Using VASP with PBEsol, density and mean nearest-neighbour distance were computed for 6 crystals of four elements, and these values make up the table below.

| crystal | structure | density (g/cm³) | mean nearest-neighbour distance (Å) |
|---|---|---|---|
| Ti3VCo8Sn4 | Pm-3m | 8.83 | 2.581 |
| BaLuIO2 | Cmcm | 6.48 | 2.511 |
| HfNb2VSi8 | Imm2 | 6.08 | 2.498 |
| Fe3Co2Ni2W | Cmm2 | 11.01 | 2.454 |
| In2B3As4N | R3m | 6.02 | 2.160 |
| K2TaVO6 | P4/mmm | 5.69 | 2.075 |

- Next, set mean nearest-neighbour distance against density. On the whole, the crystals with a larger mean nearest-neighbour distance are those with a higher density.
- Against the tendency, BaLuIO2 combines a larger mean nearest-neighbour distance than Fe3Co2Ni2W (2.511 Å against 2.454 Å) with a density that is lower (6.48 g/cm³ against 11.01 g/cm³).
- At the top of the range stands Ti3VCo8Sn4, with a mean nearest-neighbour distance of 2.581 Å. At the bottom stands K2TaVO6, with 2.075 Å.